Crystals of space group C2/m, volume per atom and formation energy

Below are 11 crystals of space group C2/m with their volume per atom and formation energy. All values were calculated in VASP at the PBEsol level.

| crystal | volume per atom (Å³) | formation energy (eV/atom) |
|---|---|---|
| Hf5NbN6 | 11.193 | -1.865 |
| ZrHfTi2O8 | 11.436 | -3.319 |
| CoRuBi2O6 | 11.684 | -0.992 |
| NaSc2AgO4 | 11.998 | -2.577 |
| Ti2Ta2Nb2C3 | 13.411 | -0.631 |
| Pd2Pt3 | 14.789 | -0.032 |
| TiW4 | 15.607 | -0.076 |
| Au4PBrO4 | 16.291 | 0.167 |
| In6Sn | 25.759 | -0.004 |
| Pb4TeSeS2 | 28.154 | -0.488 |
| Pb2TeSe | 30.812 | -0.440 |

Range of volume per atom: from 11.193 Å³ for Hf5NbN6 up to 30.812 Å³ for Pb2TeSe. Where the formation energy is higher, the volume per atom tends to be larger as well. The trend fails for Pd2Pt3 and Pb4TeSeS2. Although the formation energy of Pd2Pt3 is higher (-0.032 eV/atom, against -0.488 eV/atom), its volume per atom is smaller, at 14.789 Å³ against 28.154 Å³. Au4PBrO4 and Pb2TeSe likewise break the pattern. Although the formation energy of Au4PBrO4 is higher (0.167 eV/atom against -0.440 eV/atom), its volume per atom is smaller (16.291 Å³ against 30.812 Å³). Averaged over the 4 crystals that contain oxygen, the volume per atom is 12.852 Å³. The remaining crystals average 19.961 Å³.